# Crystals of space group P3m1 that contain sulfur: band gap and volume per atom

Listed below are the band gap and volume per atom of 16 crystals of space group P3m1 that contain sulfur, as calculated with LDA in Quantum ESPRESSO. The mean atomic mass is not a result of the calculations. It follows directly from the chemical formula.

| crystal | mean atomic mass (u) | band gap (eV) | volume per atom (Å³) |
|---|---|---|---|
| Hg2TeS | 140.21 | 0.000 | 28.91 |
| Hg3TeS2 | 132.25 | 0.000 | 27.46 |
| ZnCdHg2Te2S2 | 112.29 | 0.000 | 27.19 |
| Hg2SeS | 128.05 | 0.000 | 26.29 |
| ZnHgTeS | 106.41 | 0.000 | 25.73 |
| Cd2SeS | 83.96 | 0.558 | 25.55 |
| Zn3CdTe2S2 | 78.48 | 0.000 | 23.94 |
| ScInGeS | 66.12 | 0.000 | 23.28 |
| CdZnS2 | 60.48 | 1.260 | 21.16 |
| Zn2SeS | 60.45 | 1.461 | 20.02 |
| PtTeS | 118.25 | 0.000 | 19.73 |
| Mo2TeSeS2 | 77.10 | 0.173 | 19.19 |
| WMoSe2S2 | 83.64 | 0.583 | 18.24 |
| WMoSeS3 | 75.82 | 0.692 | 17.59 |
| ReWSeS3 | 90.87 | 0.000 | 17.36 |
| Nb4CS3 | 59.98 | 0.000 | 14.05 |

Sorting by volume per atom brings out a trend: the mean atomic mass is mostly higher where the volume per atom is larger, even if not in every case. Against this tendency, ScInGeS has a larger volume per atom than ReWSeS3 (23.28 Å³ against 17.36 Å³) but a lower mean atomic mass (66.12 u against 90.87 u). Similar volume per atom (20.02 Å³ for Zn2SeS, 19.73 Å³ for PtTeS) goes here with a clearly different mean atomic mass (60.45 u and 118.25 u). These results say nothing about whether each crystal can be made. A number of them exist only on paper.